Computed distance to the site's neighbours and substitution energy for tin-doped crystals

Below are 14 tin-doped crystals with their distance to the site's neighbours and substitution energy, calculated with r2SCAN+rVV10 using the unnamed code.

```
crystal     crystal structure                      defect  mean distance to neighbours (Å)  substitution energy (eV)
ScGeSbTe4                 R3m  Sn-doped, cell of 28 atoms                           3.1246                     -0.72
Bi4Sb2Te9                C2/m  Sn-doped, cell of 30 atoms                           3.1026                     -0.11
Sc2BiP               P6_3/mmc  Sn-doped, cell of 32 atoms                           3.0036                      0.48
BiSbTe2Se                  P1  Sn-doped, cell of 30 atoms                           2.9858                      0.24
Al7Cu                    P2/m  Sn-doped, cell of 32 atoms                           2.9102                      0.98
MnAl12                   Im-3  Sn-doped, cell of 26 atoms                           2.8552                      0.81
Al6Ge5                   R-3c  Sn-doped, cell of 44 atoms                           2.7668                      1.02
ZnCu2SiTe4              I-42m  Sn-doped, cell of 32 atoms                           2.7659                     -0.23
MgB2                   P6/mmm  Sn-doped, cell of 72 atoms                           2.5292                      2.37
TiFe4Si3               P4/mmm  Sn-doped, cell of 32 atoms                           2.4650                      3.04
AlGa3O6                    R3  Sn-doped, cell of 40 atoms                           2.1460                      3.46
Al2Ga4PN5                P3m1  Sn-doped, cell of 48 atoms                           2.1032                      4.71
ScAl2In3N6               P31m  Sn-doped, cell of 36 atoms                           2.0717                      1.11
PbSb2O6                 P-31m  Sn-doped, cell of 54 atoms                           2.0644                      0.82
```

The range of distance to the site's neighbours runs from 2.0644 Å for Sn-doped PbSb2O6 up to 3.1246 Å for Sn-doped ScGeSbTe4. As a rule, a larger distance to the site's neighbours comes with a lower substitution energy here, with some exceptions. Sn-doped MgB2 and Sn-doped PbSb2O6 are an exception. Sn-doped MgB2 has a larger distance to the site's neighbours than Sn-doped PbSb2O6 (2.5292 Å and 2.0644 Å), but a higher substitution energy (2.37 eV and 0.82 eV). Sn-doped Sc2BiP and Sn-doped ZnCu2SiTe4 are another exception. Sn-doped Sc2BiP has the larger distance to the site's neighbours (3.0036 Å against 2.7659 Å), yet its substitution energy is higher than that of Sn-doped ZnCu2SiTe4: 0.48 eV against -0.23 eV. Crystals that contain tellurium (4 of them) average 2.9947 Å in distance to the site's neighbours, against 2.4915 Å for the remainder. Sn-doped Al2Ga4PN5 and Sn-doped ScAl2In3N6 are almost level in distance to the site's neighbours, at 2.1032 Å and 2.0717 Å. In substitution energy they are well apart, at 4.71 eV and 1.11 eV.